This memo covers 10 point defects in crystals that contain oxygen. Their defect formation energy, maximum atomic spin moment and gap between filled and empty levels were calculated with Quantum ESPRESSO using PBEsol, and the results are tabulated below.

| crystal | crystal structure | defect | defect formation energy (eV) | max. spin moment of an atom (μB) | gap between filled and empty levels (eV) |
|---|---|---|---|---|---|
| NaMnO2 | P-1 | Na vacancy, cell of 23 atoms | 1.6 | 3.05 | 0.6 |
| BaSrMn2O6 | P6_3/mmc | Ba-on-Sr antisite, cell of 40 atoms | 0.2 | 2.38 | 0.2 |
| CrGaO3 | R32 | Ga-on-Cr antisite, cell of 40 atoms | 0.1 | 2.29 | 1.6 |
| Li2NbBiO6 | R3 | Bi vacancy, cell of 39 atoms | 8.5 | 0.68 | 0.0 |
| ScAl3O6 | Cm | Al vacancy (site 2 of 3), cell of 29 atoms | 11.5 | 0.50 | 0.0 |
| KYSO | Pmm2 | K vacancy, cell of 31 atoms | 2.3 | 0.31 | 0.4 |
| AlGaO3 | R3 | Ga vacancy (6-fold site), cell of 39 atoms | 9.6 | 0.25 | 0.0 |
| NaTi2BiO6 | R3 | Na vacancy, cell of 39 atoms | 4.5 | 0.15 | 0.1 |
| ZrHfO4 | I4_1/a | Li interstitial, cell of 25 atoms | 1.8 | 0.08 | 0.2 |
| Y2O3 | P-3m1 | H interstitial, cell of 31 atoms | 2.5 | 0.06 | 0.0 |

The data suggest that the defect formation energy is generally lower for crystals with a larger gap between filled and empty levels. The K vacancy in KYSO and the Ba-on-Sr antisite in BaSrMn2O6 are an exception: the gap between filled and empty levels of the K vacancy in KYSO is larger (0.4 eV against 0.2 eV), but its defect formation energy of 2.3 eV is higher than that of the Ba-on-Sr antisite in BaSrMn2O6 (0.2 eV).

Only neutral defects are considered. Their energies assume exchange of atoms with the pure elements.